### Data brief: mean nearest-neighbour distance and surface energy of films with (010) faces

The table lists mean nearest-neighbour distance and surface energy for 11 films with (010) faces. All values were calculated with PBEsol in Quantum ESPRESSO 7.5.

```
crystal	crystal structure	film	mean nearest-neighbour distance (Å)	surface energy (J/m²)
AlBN2(010)	Pmn2_1	20.2 Å	1.6371	5.66
AlGa3As2P2(010)	Cm	3.9 Å	2.3248	0.65
Fe3Ni(010)	Cmmm	3.9 Å	2.3747	2.60
LiBO2(010)	P2_1/c	10.9 Å	1.4884	0.62
PdPtGe2(010)	Pmc2_1	12.3 Å	2.4628	1.87
AlIn2P3(010)	Cc	6.1 Å	2.4013	0.87
Hf2Ti2NbC5(010)	Imm2	6.7 Å	2.1666	1.81
LaCO(010)	C2/m	7.9 Å	1.9365	0.86
CoWP(010)	Pnma	7.4 Å	2.2750	2.88
PtSi(010)	Pnma	7.2 Å	2.3695	1.72
Ta5NbC3N3(010)	Amm2	13.6 Å	2.0637	3.60
```

No clear trend links the mean nearest-neighbour distance to the surface energy here. PdPtGe2(010) has the largest mean nearest-neighbour distance in the table: 2.4628 Å. LiBO2(010) has the smallest: 1.4884 Å.